### Computed surface energy and work function of films with (001) faces

Computed values of the surface energy and work function are given for 12 films with (001) faces. We used PBEsol within GPAW.

```
crystal       crystal structure    film  surface energy (J/m²)  work function (eV)
VF2(001)                 rutile   6.5 Å                   1.18                2.52
TiSe(001)                  Pnma   6.2 Å                   1.02                4.00
Sn(001)                I4_1/amd  11.1 Å                   0.56                4.12
In(001)                     bcc   7.4 Å                   0.49                4.14
PtRu2(001)                 Immm  12.2 Å                   3.63                4.40
SnC(001)              rock salt   7.1 Å                   0.90                4.41
WMo2(001)                  Cmcm  11.1 Å                   3.28                4.67
RhGe(001)                  Pnma   6.5 Å                   1.79                4.68
ZnPt(001)                 P2_13   7.3 Å                   1.48                4.98
NbPt2(001)                 Immm  12.7 Å                   2.60                5.33
CoIr2(001)                 C2/c  10.8 Å                   2.57                5.46
HfSnSe4(001)             I4_1/a   6.9 Å                   0.48                5.86
```

The table gives no clear link between the surface energy and the work function. HfSnSe4(001) has the largest work function in the table, at 5.86 eV. VF2(001) has the smallest, at 2.52 eV.